# Boron-doped crystals: substitution energy, change in volume per atom and distance to the site's neighbours

Using MACE-MPA-0+D3(BJ) in MACE, we obtained the substitution energy, change in volume per atom and distance to the site's neighbours of 6 boron-doped crystals. The table shows them.

```
crystal  crystal structure                                                                defect  substitution energy (eV)  change in volume (%)  mean distance to neighbours (Å)
SiO2                P3_121                                             B-doped, cell of 27 atoms                       3.7                −3.799                             1.48
Si2N2O              Cmc2_1                                             B-doped, cell of 30 atoms                       1.6                −3.444                             1.56
Si5SnC6                 Cm                                             B-doped, cell of 24 atoms                       1.6                −2.491                             1.78
InSe                 P-6m2                                             B-doped, cell of 32 atoms                       4.3                −1.472                             2.22
SiC               wurtzite  B-doped, −0.75% biaxial strain in the (0001) plane, cell of 36 atoms                       1.7                −0.685                             1.75
GeC                   P3m1                                             B-doped, cell of 30 atoms                       0.2                 0.115                             2.02
```

The distance to the site's neighbours is largest for B-doped InSe, at 2.22 Å, and smallest for B-doped SiO2, at 1.48 Å. Change in volume per atom and distance to the site's neighbours mostly rise together. A larger change in volume per atom usually comes with a larger distance to the site's neighbours. Compare B-doped SiC with B-doped Si5SnC6. The change in volume per atom of B-doped SiC is larger, at −0.685 % against −2.491 %. But its distance to the site's neighbours is smaller, at 1.75 Å against 1.78 Å.

The energies are for neutral defects. Atoms are taken from or given to the pure elements.